### Crystals that contain boron and their density, formation energy and volume per atom

Listed here are 10 crystals that contain boron with their density, formation energy and volume per atom, calculated with PBE+D3(BJ) in VASP. The mean atomic mass is not a calculated result. It follows from the formula.

| crystal | structure | density (g/cm³) | formation energy (eV/atom) | volume per atom (Å³) | mean atomic mass (u) |
|---|---|---|---|---|---|
| ScB7N8 | Imm2 | 2.54 | -0.72 | 9.5 | 14.54 |
| AlB7P2N6 | Pm | 2.20 | -0.64 | 11.7 | 15.54 |
| Sc3B5N8 | Imm2 | 3.29 | -0.67 | 9.5 | 18.81 |
| B7SbN8 | Pmm2 | 3.20 | -0.32 | 10.0 | 19.34 |
| InB7P8 | Pmm2 | 2.77 | 0.21 | 16.4 | 27.39 |
| InB7P8 | Imm2 | 2.72 | 0.35 | 16.8 | 27.39 |
| InB6P7 | Fmm2 | 2.81 | 0.17 | 16.7 | 28.32 |
| Al2InBN4 | Cm | 4.74 | -0.49 | 10.3 | 29.45 |
| Ga2B3SbN4 | R3m | 5.73 | -0.44 | 10.1 | 34.97 |
| VGeBC | R3m | 5.29 | 0.13 | 11.5 | 36.60 |

The formation energy is highest for InB7P8 (Imm2) and lowest for ScB7N8. The formation energy and the volume per atom tend to rise together. Compare B7SbN8 and AlB7P2N6. The formation energy is -0.32 eV/atom for B7SbN8 and -0.64 eV/atom for AlB7P2N6. The volume per atom of B7SbN8, 10.0 Å³, is nevertheless smaller than that of AlB7P2N6, 11.7 Å³. For the 6 crystals that contain nitrogen, the mean formation energy is -0.55 eV/atom, against 0.21 eV/atom for the rest.